# Densities of states near the Fermi level of crystals that contain hafnium

We calculated the densities of states near the Fermi level of 6 crystals that contain hafnium with TASK. The calculations were run in VASP. The results are in the table. The structures used here come from an earlier relaxation with r2SCAN. The mean atomic mass follows from the formula alone. It is not a result of the calculations.

| crystal | mean atomic mass (u) | DOS within 0.2 eV of the Fermi level (states/eV per atom) |
|---|---|---|
| HfN (rock salt) | 96.25 | 0.3 |
| HfNbMo2N4 (P4/mmm) | 64.92 | 0.6 |
| HfTi2NbN4 (P4/mmm) | 52.89 | 0.4 |
| Ba2HfNbO6 (P4/mmm) | 64.21 | 0.3 |
| HfNbV2N4 (P4/mmm) | 53.66 | 0.5 |
| Hf4O (Pm-3m) | 145.99 | 0.5 |

Compare HfNbMo2N4 and Ba2HfNbO6. Their mean atomic mass is nearly equal, at 64.92 u and 64.21 u. Their density of states near the Fermi level differs clearly, at 0.6 states/eV per atom and 0.3 states/eV per atom. For these crystals, the density of states near the Fermi level does not follow the mean atomic mass in any clear way.